# Work function and density of states near the Fermi level of films with (010) faces

Below are work function and density of states near the Fermi level for 13 films with (010) faces. All numbers come from PW91 calculations run in VASP 6.6.1. Structures used here were first relaxed at the PBE level.

\begin{tabular}{lrrrr}
\hline
crystal & crystal structure & film & work function (eV) & DOS within 0.2 eV of the Fermi level (states/eV per atom) \\
\hline
NiPdGe2(010) & P2\_1/m & 3.6 Å & 4.655 & 0.62 \\
In4Sn(010) & C2/m & 7.1 Å & 4.037 & 0.60 \\
TaWO4(010) & Cmmm & 14.2 Å & 5.074 & 0.51 \\
NiPtSiGe(010) & P2\_1/m & 7.1 Å & 4.738 & 0.44 \\
NiSi(010) & Pmmn & 9.9 Å & 4.925 & 0.38 \\
W3MoSi8(010) & Cmmm & 7.9 Å & 4.516 & 0.55 \\
NiPtSi2(010) & Pmn2\_1 & 5.4 Å & 5.088 & 0.64 \\
NiPtGe2(010) & Pmn2\_1 & 5.6 Å & 4.551 & 0.59 \\
ZnGa4PtSi4(010) & – & 12 Å, Si at the surface & 4.541 & 0.39 \\
WMo(010) & Cmmm & 18.0 Å & 4.636 & 0.67 \\
TaWMo(010) & – & 14 Å, Mo at the surface & 4.606 & 0.65 \\
FeCo(010) & P2\_1/m & 16.0 Å & 4.820 & 0.98 \\
PdSe2(010) & Pa-3 & 12.5 Å & 4.991 & 0.46 \\
\hline
\end{tabular}

Between In4Sn(010) (4.037 eV) and NiPtSi2(010) (5.088 eV) lies the whole spread of work function in this table. The density of states near the Fermi level and the work function do not follow each other in any clear way here.